# Results for crystals of space group R-3: volume per atom and density

MACE-MPA-0+D3(BJ) calculations in MACE 0.3.16 give the volume per atom and density shown below for 15 crystals of space group R-3. Only the mean atomic mass is not a calculated quantity, as it is set by the formula.

```
crystal,volume per atom (Å³),density (g/cm³),mean atomic mass (u)
AlGaO3,9.18,5.24,28.9
MgGeO3,9.86,4.88,29.0
Li2TaPO6,9.01,5.93,32.2
Li2NbSbO6,10.72,5.03,32.5
Li2TaAsO6,9.78,6.21,36.6
Li2TaSbO6,10.64,6.44,41.3
AsCl3,33.07,2.28,45.3
LaMg2TaO6,12.93,5.97,46.4
GaInO3,11.34,6.81,46.5
LiTaO3,11.17,7.01,47.2
La2CrFeO6,12.18,6.57,48.2
TaNbAg2O6,12.31,7.90,58.6
CaPbO3,14.50,6.76,59.1
La2SnPbO6,16.22,7.17,70.0
CrSiTe3,26.76,5.74,92.6
```

- Where the mean atomic mass is higher, the volume per atom is usually larger too.
- Compared with AsCl3, TaNbAg2O6 has a higher mean atomic mass (58.6 u, 45.3 u) and still a smaller volume per atom (12.31 Å³, 33.07 Å³).
- Down the group, the volume per atom rises at each step: Li2TaPO6 9.01 Å³, Li2TaAsO6 9.78 Å³, Li2TaSbO6 10.64 Å³.